## Mean nearest-neighbour distance and lattice parameter c in crystals of space group Pnnm that contain carbon

The table lists the mean nearest-neighbour distance and lattice parameter c of 6 crystals of space group Pnnm that contain carbon, calculated with MACE-MPA-0 in MACE. The mean atomic mass needs no calculation, since it follows from each formula.

\begin{tabular}{lrrr}
\hline
crystal & mean nearest-neighbour distance (Å) & mean atomic mass (u) & c (Å) \\
\hline
Ta2C & 2.184 & 124.64 & 3.1305 \\
Nb2C & 2.191 & 65.94 & 3.1154 \\
W2C & 2.125 & 126.56 & 3.0178 \\
Mo2C & 2.100 & 67.97 & 3.0090 \\
Co2C & 1.889 & 43.29 & 2.8561 \\
MgB2C2 & 1.715 & 13.99 & 2.7662 \\
\hline
\end{tabular}

In general, the mean nearest-neighbour distance increases with the lattice parameter c, though not in every case. Ta2C and Nb2C go against this. Ta2C has the larger lattice parameter c (3.1305 Å against 3.1154 Å), yet its mean nearest-neighbour distance, 2.184 Å, is smaller than that of Nb2C, 2.191 Å. Nb2C and MgB2C2 mark the two ends of the range in mean nearest-neighbour distance, with 2.191 Å and 1.715 Å.